The table lists the elastic constant C33 and mean nearest-neighbour distance of 9 crystals of space group I-4m2, calculated with PET-OMat-S in UPET 0.3.1.

| crystal | C33 (GPa) | mean nearest-neighbour distance (Å) |
|---|---|---|
| GaIn2Sb2As | 60.9 | 2.707 |
| ZnCd4TeS4 | 64.8 | 2.554 |
| AlCuAg2 | 137.0 | 2.748 |
| Mg4CdO5 | 139.4 | 2.021 |
| In2BP3 | 141.1 | 2.325 |
| Ti4CS | 150.8 | 2.151 |
| HfSi2C3 | 308.1 | 1.961 |
| ZrPdRuSi2 | 316.9 | 2.495 |
| ZrSi6C7 | 339.8 | 1.923 |

Among these crystals, the mean nearest-neighbour distance is largest for AlCuAg2 and smallest for ZrSi6C7, at 2.748 Å and 1.923 Å respectively. The mean nearest-neighbour distance and the elastic constant C33 broadly move in opposite directions: where the mean nearest-neighbour distance is larger, the elastic constant C33 is mostly lower. The trend does not hold everywhere. Compared with Mg4CdO5, ZrPdRuSi2 has a larger mean nearest-neighbour distance (2.495 Å against 2.021 Å), but its elastic constant C33 is higher (316.9 GPa against 139.4 GPa).